### Computed lattice parameter a and density for crystals of the CsCl type

Below are lattice parameter a and density for 10 crystals of the CsCl type. All numbers come from our own PET-OMAD-S calculations in UPET.

| crystal | a (Å) | density (g/cm³) |
|---|---|---|
| RbAu | 4.033 | 7.2 |
| KCl | 3.737 | 2.4 |
| HfTi | 3.356 | 9.9 |
| MgZn | 3.253 | 4.3 |
| HfRh | 3.232 | 13.8 |
| TiTa | 3.231 | 11.3 |
| AuPt | 3.175 | 20.3 |
| AgRu | 3.098 | 11.7 |
| GaPd | 3.062 | 10.2 |
| CuAu | 3.047 | 15.3 |

The lattice parameter a is largest for RbAu (4.033 Å) and smallest for CuAu (3.047 Å). The table shows the lattice parameter a mostly running against the density: higher density, smaller lattice parameter a. Compare HfRh with GaPd: the density of HfRh is higher (13.8 g/cm³ against 10.2 g/cm³), and still its lattice parameter a is larger, at 3.232 Å against 3.062 Å.